## Calculated density, lattice parameter a and band gap of crystals of space group P-4m2 that contain arsenic

The table below lists the density, lattice parameter a and band gap of 6 crystals of space group P-4m2 that contain arsenic, calculated with MS2 in GPAW. The mean atomic mass is not a result of the calculations but follows directly from the formula.

| crystal | density (g/cm³) | a (Å) | band gap (eV) | mean atomic mass (u) |
|---|---|---|---|---|
| Ga2SbAs | 5.432 | 4.1735 | 0.225 | 84 |
| AlInAs2 | 4.777 | 4.1520 | 1.187 | 73 |
| Al2SbAs | 4.003 | 4.1866 | 1.133 | 63 |
| GaBAs2 | 5.329 | 3.6523 | 0.623 | 58 |
| AlBAs2 | 4.319 | 3.6510 | 1.050 | 47 |
| Al2AsP | 3.058 | 3.9443 | 1.616 | 40 |

Where the band gap is larger, the density is in most cases lower. For AlInAs2 and Al2SbAs, the tendency is reversed. Although AlInAs2 has the larger band gap (1.187 eV against 1.133 eV), its density of 4.777 g/cm³ is higher than that of Al2SbAs, 4.003 g/cm³. Of all entries, Al2AsP has the largest band gap (1.616 eV) and Ga2SbAs the smallest (0.225 eV).